In this section we look at 13 point defects in crystals that contain oxygen, whose gap between filled and empty levels and maximum atomic spin moment were calculated with r2SCAN in VASP and are given in the table below.

```
crystal,crystal structure,defect,gap between filled and empty levels (eV),max. spin moment of an atom (μB)
Zn3TeO6,R3,8.33% Fe,0.000,3.8
SrTiO3,cubic perovskite,"Cu-doped, cell of 35 atoms",0.000,1.0
Sr2NiWO6,I4/m,16.7% N,0.000,1.0
WSnO5,Cm,"In-doped, cell of 42 atoms",0.502,0.7
KTaO3,cubic perovskite,8.33% N,0.000,0.5
La2O3,P-3m1,"Si-doped, cell of 30 atoms",0.000,0.5
Ta2O5,C2/m,25% Sn,1.822,0.5
Na2H6SeSO10,P1,"Hg-doped, cell of 40 atoms",0.565,0.5
Li3TaO4,I-43m,"Zn-doped, cell of 32 atoms",0.585,0.4
Al3GaO6,Cm,"Cd-doped, cell of 40 atoms",0.121,0.4
GeO2,P3_121,11.1% Ga,0.244,0.4
KAlSiO4,P6_3,"Sb-doped, cell of 42 atoms",1.137,0.2
BeO,P4_2/mnm,"H-doped, cell of 64 atoms",2.007,0.1
```

We can see a general tendency here: where the maximum atomic spin moment is larger, the gap between filled and empty levels is mostly smaller. Ta2O5 with 25% Sn is one case that doesn't fit. Its maximum atomic spin moment of 0.5 μB is larger than the 0.4 μB of Cd-doped Al3GaO6. Its gap between filled and empty levels of 1.822 eV is larger than the 0.121 eV of Cd-doped Al3GaO6.